### Table of mean nearest-neighbour distance and band gap for a set of films with (11-20) faces

This table brings together the mean nearest-neighbour distance and band gap of 11 films with (11-20) faces. The numbers come from calculations with PBEsol in the unnamed code.

| crystal | crystal structure | film | mean nearest-neighbour distance (Å) | band gap (eV) |
|---|---|---|---|---|
| MgSiN2(11-20) | P3m1 | 9.3 Å | 1.767 | 1.73 |
| AlBiO3(11-20) | R-3 | 10.1 Å | 1.918 | 2.56 |
| Zn3CdO4(11-20) | P3m1 | 6.6 Å | 1.928 | 1.11 |
| Zn4TeSe2S(11-20) | P3m1 | 6.0 Å | 2.368 | 2.22 |
| CaCu2S2(11-20) | P-3m1 | 11.5 Å | 2.368 | 1.21 |
| MgZn4Se4S(11-20) | R3m | 6.0 Å | 2.371 | 2.16 |
| Ga5As3P2(11-20) | R3m | 5.9 Å | 2.389 | 0.21 |
| CoCu2Ru(11-20) | P3m1 | 7.7 Å | 2.424 | 0.00 |
| Al2Ga3As5(11-20) | R3m | 8.0 Å | 2.434 | 0.95 |
| Hg2SeS(11-20) | P3m1 | 6.4 Å | 2.524 | 1.04 |
| MgAu2Sn2Pb(11-20) | R3m | 9.2 Å | 2.770 | 0.00 |

At the top of the range, the mean nearest-neighbour distance of MgAu2Sn2Pb(11-20) is largest, at 2.770 Å. At the bottom sits MgSiN2(11-20), with 1.767 Å. As a rule, though not without exceptions, a crystal with a larger band gap in this table has a smaller mean nearest-neighbour distance. An exception to this trend shows up with MgZn4Se4S(11-20) and Zn3CdO4(11-20). Although MgZn4Se4S(11-20) has the larger band gap of the two (2.16 eV against 1.11 eV), its mean nearest-neighbour distance is larger, at 2.371 Å against 1.928 Å.